## Table of elastic constant C11 and formation energy for crystals that contain tin

Below are elastic constant C11 and formation energy of 7 crystals that contain tin. All values were calculated with LDA in CP2K 2026.2.

```
crystal      structure  C11 (GPa)  formation energy (eV/atom)
GeSn2C             R3m      128.0                       0.719
Cu2AgSn          P-6m2      109.7                       0.207
Si3Ge2Sn          P3m1      154.5                       0.087
Si7Sn            P-43m      146.6                       0.069
GeSnTe4          P-3m1       75.2                      −0.047
SnPbSeS            R3m      106.9                      −0.495
Ca2Sn     antifluorite       71.3                      −0.663
```

A higher elastic constant C11 generally goes with a higher formation energy here, though not in every case. Si3Ge2Sn and GeSn2C go against this: Si3Ge2Sn has the higher elastic constant C11 (154.5 GPa against 128.0 GPa) but the lower formation energy (0.087 eV/atom against 0.719 eV/atom). Formation energy is highest for GeSn2C (0.719 eV/atom) and lowest for Ca2Sn (−0.663 eV/atom). Crystals that contain germanium (3 of them) average 0.253 eV/atom in formation energy. The others average −0.221 eV/atom.